## Calculated minimum direct gap, volume per atom and minimum optical phonon frequency of crystals of two elements

The table lists the minimum direct gap, volume per atom and minimum optical phonon frequency of 11 crystals of two elements. All values were calculated with r2SCAN+D3(BJ) in the unnamed code.

```
crystal  structure  minimum direct gap (eV)  volume per atom (Å³)  min. optical phonon at Γ (cm⁻¹)
SiO2        rutile                      6.6                 7.732                            230.1
SiS2         I-42d                      3.5                21.612                            130.2
In2O3         R-3c                      1.9                12.653                            128.9
TiO2      P4_2/mnm                      2.2                10.320                             87.0
SrO2          Cmcm                      3.4                17.108                             85.0
AlAs      wurtzite                      2.3                22.577                             75.3
Sc2Se3        C2/m                      1.2                23.854                             64.4
Sn3N4       P6_3/m                      0.6                16.501                             62.6
AlSb      wurtzite                      1.4                29.035                             50.3
GaTe          C2/m                      1.3                30.489                             41.1
AsS2          C2/m                      1.6                21.439                           -121.9
```

In most pairs of crystals, the one with the higher minimum optical phonon frequency also has the larger minimum direct gap. Sc2Se3 is an exception. Its minimum optical phonon frequency is higher than that of AsS2, 64.4 cm⁻¹ against -121.9 cm⁻¹. Yet its minimum direct gap is smaller, 1.2 eV against 1.6 eV. The mean minimum optical phonon frequency is 132.8 cm⁻¹ for the 4 crystals that contain oxygen. It is 43.1 cm⁻¹ for the remaining ones.

In the table, negative phonon frequencies stand for imaginary ones. An imaginary frequency means the structure is not stable in this form.